### Band gaps for a set of crystals of space group Imm2 that contain selenium

For 16 crystals of space group Imm2 that contain selenium, the band gaps were calculated with HSE06 using VASP. The results are given below. Structural relaxation preceded these calculations and was carried out with PBEsol. The column of mean atomic mass follows from composition alone.

```
crystal        mean atomic mass (u)  band gap (eV)
Hg3Pb2Te4Se                  160.55            0.9
Hg3Te2Se                     155.99            0.0
CdHgPb6Te6Se2                154.98            0.6
SnPb2TeSe2                   136.44            0.3
MgHg2Te2Se                   126.61            0.7
Cd3Te2Se                     111.90            1.4
Cd2PbSe3                     111.49            2.3
MnCd2Te2Se                   102.32            1.4
Zn3Te2Se                      88.39            2.1
MgCd4Se4S                     82.19            1.9
Zn5TeSe4                      77.04            2.0
ZnCd2SeS2                     72.22            2.2
Mg3Te2Se                      67.85            3.0
Zn5TeSeS3                     62.97            2.2
Mg5TeSe4                      56.50            2.9
Mg3TeSeS                      51.92            2.8
```

In most cases, a higher mean atomic mass goes with a smaller band gap. Cd2PbSe3 and Zn5TeSe4 run against this tendency: Cd2PbSe3 has the higher mean atomic mass (111.49 u against 77.04 u), yet its band gap is larger (2.3 eV against 2.0 eV). Hg3Pb2Te4Se and SnPb2TeSe2 form a further exception: Hg3Pb2Te4Se has the higher mean atomic mass (160.55 u against 136.44 u), yet its band gap is larger than that of SnPb2TeSe2 (0.9 eV against 0.3 eV). In the series Zn3Te2Se 2.1 eV, Cd3Te2Se 1.4 eV, Hg3Te2Se 0.0 eV, one element is replaced by the next one down its group, and the band gap falls at each step. The band gap ranges from 0.0 eV for Hg3Te2Se to 3.0 eV for Mg3Te2Se.